Listed here are mean nearest-neighbour distance and density for 17 crystals that contain nitrogen. The values were obtained from calculations with r2SCAN in VASP 6.6.1.

| crystal | structure | mean nearest-neighbour distance (Å) | density (g/cm³) |
|---|---|---|---|
| Ag3NO4 | P-43n | 1.76 | 6.7 |
| TiMoN | I4_1md | 2.07 | 7.3 |
| GaIn4N5 | R3m | 2.10 | 6.7 |
| Ti3NO2 | P-3m1 | 2.11 | 5.4 |
| TaRuN | P4/nmm | 2.14 | 13.7 |
| TaNbN2 | C2/m | 2.14 | 11.6 |
| NbMoN | P4/nmm | 2.17 | 9.0 |
| ZrW2N3 | P-3m1 | 2.17 | 12.9 |
| Ta7NbC2N2 | Pm | 2.17 | 14.3 |
| TaNb4CrN6 | P3m1 | 2.19 | 9.1 |
| HfTaNb4N6 | Amm2 | 2.20 | 10.5 |
| Nb4C3N | Pm-3m | 2.25 | 7.7 |
| Hf2CN | P2/m | 2.27 | 13.3 |
| Zr3CN | R-3 | 2.29 | 6.6 |
| Zr3CN2 | P-3m1 | 2.30 | 7.0 |
| Ca2MgPN | P4/mmm | 2.41 | 2.7 |
| AlIn4As4N | Cm | 2.41 | 5.6 |

Within this set, the density and the mean nearest-neighbour distance vary without a clear connection. For Ag3NO4 and Zr3CN, the values of density lie close together (6.7 g/cm³, 6.6 g/cm³), whereas those of mean nearest-neighbour distance do not (1.76 Å, 2.29 Å).